# Crystals of four elements: densities of states at the Fermi level

The table below gives the densities of states at the Fermi level of 12 crystals of four elements, as calculated with SCAN in VASP. The crystal structures had previously been relaxed with PBEsol, and these calculations were made on the relaxed structures. The mean atomic mass given in the table is determined by the composition alone and does not derive from the calculations.

| crystal | structure | DOS at the Fermi level (states/eV per atom) | mean atomic mass (u) |
|---|---|---|---|
| WMoSi3Ge | P4mm | 0.075 | 72.8 |
| AlGaAsN | P3m1 | 0.090 | 46.4 |
| TaWSi3Ge | P4mm | 0.211 | 86.9 |
| Ba2ZrNbO6 | P4/mmm | 0.229 | 55.5 |
| Mg2VBiN4 | I-4m2 | 0.274 | 45.6 |
| RuWSi3Ge | P4mm | 0.383 | 73.6 |
| Hf4Al2CO | P-3m1 | 0.411 | 99.5 |
| Zr4Al2CO | P-3m1 | 0.430 | 55.9 |
| ZrNbPb2O6 | P4/mmm | 0.430 | 69.5 |
| V4Al2CO | P-3m1 | 0.556 | 35.7 |
| FeMoBiP | P3m1 | 0.671 | 97.9 |
| Al2Mo4CO | P-3m1 | 0.675 | 58.2 |

Of the crystals in the table, Al2Mo4CO has the highest density of states at the Fermi level, at 0.675 states/eV per atom, and WMoSi3Ge the lowest, at 0.075 states/eV per atom. The density of states at the Fermi level and the mean atomic mass do not appear to be related in any systematic way here. Averaged over the 4 crystals that contain carbon, the density of states at the Fermi level amounts to 0.518 states/eV per atom. For the others, the average is 0.295 states/eV per atom.

Some of these crystals exist only on paper, and calculations of this type do not indicate whether all of them can be produced.